**Calculated degree of spin polarisation near the Fermi level, maximum atomic spin moment and density of states near the Fermi level of crystals that contain oxygen**

The table below contains 15 crystals that contain oxygen, together with their degree of spin polarisation near the Fermi level, maximum atomic spin moment and density of states near the Fermi level as calculated in Quantum ESPRESSO 7.5 with PBE. The crystal structures had been relaxed with PBEsol before these calculations.

```
crystal            degree of spin polarisation (%)  max. spin moment of an atom (μB)  DOS within 0.2 eV of the Fermi level (states/eV per atom)
MnGa2SnO6 (P-6m2)                                4                             3.010                                                      0.197
MnO (P4_2/mmc)                                   7                             2.768                                                      0.494
BiFeO3 (P4mm)                                   17                             3.402                                                      0.170
RuPbSeO3 (Amm2)                                 25                             0.611                                                      0.566
V2AuBiO6 (Pmm2)                                 53                             0.490                                                      0.379
Sr2MgOsO6 (Fm-3m)                               74                             0.831                                                      0.356
TiNbO4 (P-4m2)                                  89                             0.372                                                      0.688
La2AlRuO6 (I4/m)                                89                             0.543                                                      0.429
AlRuBi2O6 (R-3)                                 92                             0.563                                                      0.434
Y2Cr2S3O3 (P-4m2)                               94                             2.159                                                      0.351
Sr2RuSnO6 (I4/m)                               100                             1.068                                                      0.491
Mn2FeAuO6 (R3)                                 100                             3.421                                                      0.324
HfFeNO (R3m)                                   100                             2.733                                                      0.497
Li2FeO2 (P-3m1)                                100                             3.413                                                      0.336
La2TiFeO6 (R-3)                                100                             3.374                                                      0.310
```

The highest density of states near the Fermi level in the table belongs to TiNbO4, at 0.688 states/eV per atom, and the lowest to BiFeO3, at 0.170 states/eV per atom. In most cases, the crystals with a larger maximum atomic spin moment are those with a lower density of states near the Fermi level. An exception is found in HfFeNO and V2AuBiO6: although the maximum atomic spin moment of HfFeNO is larger (2.733 μB against 0.490 μB), its density of states near the Fermi level is higher than that of V2AuBiO6 (0.497 states/eV per atom against 0.379 states/eV per atom).